For each of 6 point defects in crystals that contain magnesium, maximum gap near the Fermi level and maximum atomic spin moment are given. These were obtained with PBE, run in VASP. Prior to these calculations, all structures had been relaxed with r2SCAN.

| crystal | crystal structure | defect | max. gap near the Fermi level (eV) | max. spin moment of an atom (μB) |
|---|---|---|---|---|
| CsMgF3 | cubic perovskite | 12.5% In | 3.398 | 0.48 |
| Mg2Al3GaO8 | R-3m | Al vacancy, cell of 27 atoms | 3.820 | 0.45 |
| Mg2Zn3S5 | R3m | Zn vacancy (site 2 of 3), cell of 29 atoms | 2.069 | 0.29 |
| MgBe4Se4S | Imm2 | Sb-doped, cell of 50 atoms | 1.703 | 0.26 |
| MgCd2Se3 | Cmc2_1 | Sb-doped, cell of 24 atoms | 0.526 | 0.26 |
| MgS | rock salt | Sb-doped, cell of 54 atoms | 1.523 | 0.24 |

A larger maximum atomic spin moment mostly goes with a larger maximum gap near the Fermi level here. Against this trend, the maximum gap near the Fermi level of CsMgF3 with 12.5% In (3.398 eV) is smaller than that of the Al vacancy in Mg2Al3GaO8 (3.820 eV), even though the maximum atomic spin moment of CsMgF3 with 12.5% In (0.48 μB) is larger than that of the Al vacancy in Mg2Al3GaO8 (0.45 μB).

The 3 crystals that contain sulfur have a mean maximum atomic spin moment of 0.26 μB, the others a mean of 0.40 μB. CsMgF3 with 12.5% In has the largest maximum atomic spin moment in the table, at 0.48 μB. Sb-doped MgS has the smallest, at 0.24 μB.